Calculated density of states near the Fermi level and maximum atomic spin moment of 10 point defects in crystals that contain molybdenum are given below. Method: PBE. Program: unnamed code.

| crystal | crystal structure | defect | DOS within 0.4 eV of the Fermi level (states/eV per atom) | max. spin moment of an atom (μB) |
|---|---|---|---|---|
| TaCrMoC3 | P3m1 | 25% V, +1% biaxial strain in the (0001) plane | 0.5 | 1.6 |
| Al2Fe3Mo3C2 | P-4m2 | Mo-on-Fe antisite (10-fold site), cell of 30 atoms | 0.8 | 1.7 |
| CrMoCN | P3m1 | Sb-doped, cell of 36 atoms | 0.5 | 1.1 |
| FeMoSbP | Pm | 12.5% W | 0.8 | 1.1 |
| FeMoAs2 | Pmn2_1 | 12.5% W | 0.7 | 2.0 |
| Fe3Mo3N | Fd-3m | Mo interstitial, cell of 29 atoms | 1.0 | 1.5 |
| Co3Mo | P6_3/mmc | Fe-doped, cell of 24 atoms | 0.9 | 0.5 |
| FeCo2MoP2 | P-62m | Co-on-Fe antisite, cell of 36 atoms | 0.8 | 1.9 |
| VMoN2 | P6_3/mmc | V vacancy, cell of 31 atoms | 0.4 | 0.4 |
| CrMo3N4 | P-3m1 | O interstitial, cell of 33 atoms | 0.5 | 1.6 |

- The density of states near the Fermi level of the Mo interstitial in Fe3Mo3N, 1.0 states/eV per atom, is the highest in the table. That of the V vacancy in VMoN2, 0.4 states/eV per atom, is the lowest.
- Sorting by density of states near the Fermi level gives no clear pattern in maximum atomic spin moment.
- Of the crystals listed, 3 contain chromium. Their mean density of states near the Fermi level is 0.5 states/eV per atom, against 0.8 states/eV per atom for the others.